Table of outward shift of the neighbours and maximum shift of a host atom for chlorine vacancies in crystals that contain chlorine

Listed below are 7 chlorine vacancies in crystals that contain chlorine with their outward shift of the neighbours and maximum shift of a host atom. These are calculated values, obtained with PBE in VASP 6.6.1.

```
crystal      crystal structure                                                                  defect  mean outward shift of neighbours (Å)  max. shift of a host atom (Å)
AlCl3                     R-3c                                            Cl vacancy, cell of 31 atoms                                 0.224                          0.257
KAuCl4                  P2_1/c                              Cl vacancy (site 2 of 4), cell of 23 atoms                                 0.004                          0.315
Ag4Br3Cl                 Pm-3m                                            Cl vacancy, cell of 31 atoms                                 0.126                          0.335
NaAg3Br2Cl2               P4mm                    Cl vacancy (next to 2 Ag and 4 Na), cell of 31 atoms                                 0.149                          0.352
Ag2BrCl                   R-3m  Cl vacancy, −1.5% biaxial strain in the (0001) plane, cell of 27 atoms                                 0.309                          0.373
LiAgCl2                   P3m1                    Cl vacancy (next to 3 Ag and 1 Li), cell of 35 atoms                                -0.351                          0.699
CsRbICl                   P4mm                                            Cl vacancy, cell of 31 atoms                                 0.235                          0.842
```

The outward shift of the neighbours is largest for the Cl vacancy in Ag2BrCl and smallest for the Cl vacancy in LiAgCl2, at 0.309 Å and -0.351 Å. The outward shift of the neighbours does not follow the maximum shift of a host atom in any clear way here.